Computed energy above the bulk, maximum atomic spin moment and layer spacing of sheets that contain iron

We run VASP 6.6.1 with rev-vdW-DF2 on 12 sheets that contain iron and report their calculated energy above the bulk, maximum atomic spin moment and layer spacing in the table.

```
crystal,form,energy above the bulk (J/m²),max. spin moment of an atom (μB),layer spacing (Å)
CdFeCl4,2 layers,0.215,3.5,5.83
FeClO,2 layers,0.229,3.4,7.83
CrFeBr6,2 layers,0.236,3.7,6.11
FeC2S2N2,2 layers,0.250,3.4,6.00
FeBr2,3 layers,0.251,3.5,6.24
FeBi2Se4,2 layers,0.306,3.3,12.81
FeCoP2S6,2 layers,0.331,3.0,6.28
FePS3,2 layers,0.335,3.1,6.30
Fe2AsCl,4 layers,0.369,2.3,6.04
NbFeSe2O2,2 layers,0.435,2.6,5.70
FeTe,3 layers,0.436,2.0,6.56
Fe2PCl,2 layers,0.442,2.1,5.68
```

A higher energy above the bulk tends to go with a smaller maximum atomic spin moment in this set. An exception is FeBr2, whose energy above the bulk of 0.251 J/m² is higher than that of FeClO (0.229 J/m²), while its maximum atomic spin moment, 3.5 μB, is larger than that of FeClO, 3.4 μB. At 0.442 J/m², the energy above the bulk of Fe2PCl exceeds that of every other crystal here, and at 0.215 J/m², the energy above the bulk of CdFeCl4 falls below all the rest.